For 11 crystals of the NiAs type, the lattice parameter c, entropy at 298 K, shear modulus and c-axis thermal expansion coefficient at 300 K were calculated with PET-OMAD-S in UPET, and the table gathers the results.

| crystal | c (Å) | entropy at 298 K (J/(K·mol of atoms)) | shear modulus (GPa) | c-axis thermal expansion coefficient at 300 K (×10⁻⁶/K) |
|---|---|---|---|---|
| AlAg | 8.8279 | 35 | 32 | 4.9 |
| BaO | 6.5653 | 34 | 28 | 15.5 |
| VP | 6.2637 | 19 | 122 | 2.7 |
| TiO | 5.7527 | 16 | 176 | −2.6 |
| RhBi | 5.6297 | 43 | 43 | 7.7 |
| RhTe | 5.6022 | 40 | 37 | 8.8 |
| PdSb | 5.5812 | 42 | 29 | 20.3 |
| AuSn | 5.5509 | 48 | 26 | 23.6 |
| PtPb | 5.4799 | 50 | 22 | 1.8 |
| NiTe | 5.1905 | 39 | 36 | 23.9 |
| NiAs | 4.9599 | 34 | 43 | 18.8 |

PtPb has the lowest shear modulus in the set, 22 GPa, while that of TiO is the highest, at 176 GPa. Where the shear modulus is higher, the entropy at 298 K is usually lower. RhBi and BaO do not fit the pattern. The shear modulus of RhBi, 43 GPa, is higher than that of BaO, 28 GPa, but its entropy at 298 K is higher: 43 J/(K·mol of atoms) versus 34 J/(K·mol of atoms).